Calculations with PET-MAD-S 1.6, run in UPET 0.3.1, provide the formation energy, density and mean nearest-neighbour distance of the 8 crystals of space group C2/m listed below. The mean atomic mass is obtained from the formula, not from the computational results.

| crystal | mean atomic mass (u) | formation energy (eV/atom) | density (g/cm³) | mean nearest-neighbour distance (Å) |
|---|---|---|---|---|
| SiGe | 50.36 | 0.002 | 3.910 | 2.3842 |
| Sc4GaN5 | 31.96 | -1.797 | 4.847 | 2.1987 |
| Sc4AlN5 | 27.68 | -2.021 | 4.296 | 2.1631 |
| NbW4 | 165.65 | -0.030 | 16.830 | 2.7410 |
| Na6ZnSn2 | 48.97 | -0.230 | 2.948 | 2.9459 |
| Sc4InN5 | 36.47 | -1.763 | 5.238 | 2.2256 |
| Sn2Pb3Se5 | 125.39 | -0.576 | 7.238 | 3.0358 |
| Ta2S5 | 74.60 | -0.824 | 4.120 | 2.2911 |

Of all the entries, SiGe shows the highest formation energy (0.002 eV/atom) and Sc4AlN5 the lowest (-2.021 eV/atom). As a rule, those crystals whose mean nearest-neighbour distance is larger also have a formation energy that is higher. An exception is Sn2Pb3Se5 compared with SiGe. Its mean nearest-neighbour distance is larger: 3.0358 Å versus 2.3842 Å. Its formation energy is lower: -0.576 eV/atom versus 0.002 eV/atom. Replacing one element by its heavier congeners gives Sc4AlN5 -2.021 eV/atom, Sc4GaN5 -1.797 eV/atom, Sc4InN5 -1.763 eV/atom, and the formation energy increases each time. Those 3 crystals in the table that contain scandium average -1.860 eV/atom in formation energy, while the others average -0.332 eV/atom.